This page collects calculated ionisation energy and band gap for 13 films that contain strontium. The calculations used PBEsol as implemented in VASP.

| crystal | crystal structure | film | ionisation energy (eV) | band gap (eV) |
|---|---|---|---|---|
| BaSrTiSnO6(100) | I-4 | 11.3 Å | 6.11 | 2.50 |
| SrSnS2(110) | – | 8 Å, Sn at the surface | 5.23 | 0.96 |
| Sr2MgH5I(10-10) | – | 9 Å, I at the surface | 5.01 | 1.82 |
| Sr2CN2Cl2(010) | C2/m | 10.6 Å | 4.73 | 3.24 |
| SrLaGaO4(100) | I4mm | 3.8 Å | 4.64 | 2.83 |
| SrCaOsH6(110) | F-43m | 10.4 Å | 4.02 | 2.06 |
| SrZn2SbAs(11-20) | P3m1 | 8.7 Å | 3.85 | 0.71 |
| SrO(001) | – | 13 Å, Sr at the surface | 3.64 | 2.57 |
| Sr3GaN3(0001) | P6_3/m | 8.1 Å | 3.50 | 0.69 |
| Sr3P4(010) | Fdd2 | 12.9 Å | 3.31 | 0.91 |
| KSr2AsI2(11-20) | P-6m2 | 9.0 Å | 3.22 | 0.77 |
| Sr2ZnAsP(100) | Cmc2_1 | 4.2 Å | 2.85 | 0.37 |
| SrEuAsI(11-20) | R3m | 4.5 Å | 2.60 | 0.26 |

At the two ends of the ionisation energy range are BaSrTiSnO6(100), with 6.11 eV, and SrEuAsI(11-20), with 2.60 eV. There is a general tendency for the band gap to be larger in crystals where the ionisation energy is higher.

An exception appears with SrSnS2(110), whose ionisation energy of 5.23 eV exceeds that of SrO(001) (3.64 eV). Its band gap, 0.96 eV, is nevertheless smaller than that of SrO(001), 2.57 eV. Crystals that contain arsenic (4 of them) average 3.13 eV in ionisation energy, compared with 4.47 eV for the remaining entries.